Computed density, volume per atom and formation energy of crystals that contain palladium

For 21 crystals that contain palladium, the density, volume per atom and formation energy were computed at the r2SCAN level with GPAW 26.7.0. The values are given in the table.

\begin{tabular}{lrrrr}
\hline
crystal & structure & density (g/cm³) & volume per atom (Å³) & formation energy (eV/atom) \\
\hline
PdPt3As8 & R-3 & 9.9 & 18.12 & -0.532 \\
TiPd & R-3m & 8.2 & 15.72 & -0.356 \\
PdPtSi2 & P2\_1/m & 9.9 & 15.03 & -0.596 \\
Al2Pd & antifluorite & 5.2 & 17.20 & -0.636 \\
PdPtTe2 & P-3m1 & 10.6 & 21.83 & -0.303 \\
Co5Pd & P-3m1 & 9.5 & 11.73 & 0.045 \\
CoNiPdSi6 & Imm2 & 5.3 & 13.75 & -0.314 \\
PdPb2 & I4/mcm & 12.2 & 23.61 & -0.237 \\
SrGa2Pd2 & I4/mmm & 7.2 & 20.22 & -0.758 \\
PdPtAsI & P3m1 & 9.7 & 21.47 & -0.114 \\
AlPd6BBi & P-6 & 10.8 & 15.10 & -0.388 \\
TiPdGe & P-62m & 8.1 & 15.56 & -0.714 \\
Li2PdI6 & I4/mmm & 4.4 & 36.71 & -0.645 \\
Pd2Bi2TeSe & P2\_1 & 9.6 & 24.17 & -0.370 \\
SrPdPt & Imma & 10.7 & 20.18 & -0.810 \\
In4Cu7Pd & P-3m1 & 9.3 & 14.99 & -0.065 \\
InCuPdBi & P3m1 & 10.0 & 20.55 & -0.186 \\
AuPd & R-3m & 15.3 & 16.43 & -0.068 \\
Ni2PdPtGe4 & Pm & 9.9 & 14.88 & -0.360 \\
CsRbPdBr3Cl3 & C2 & 4.0 & 31.06 & -1.362 \\
Au2PdSn & P-6m2 & 12.3 & 20.89 & -0.005 \\
\hline
\end{tabular}

The volume per atom and the formation energy did not follow each other in any evident way.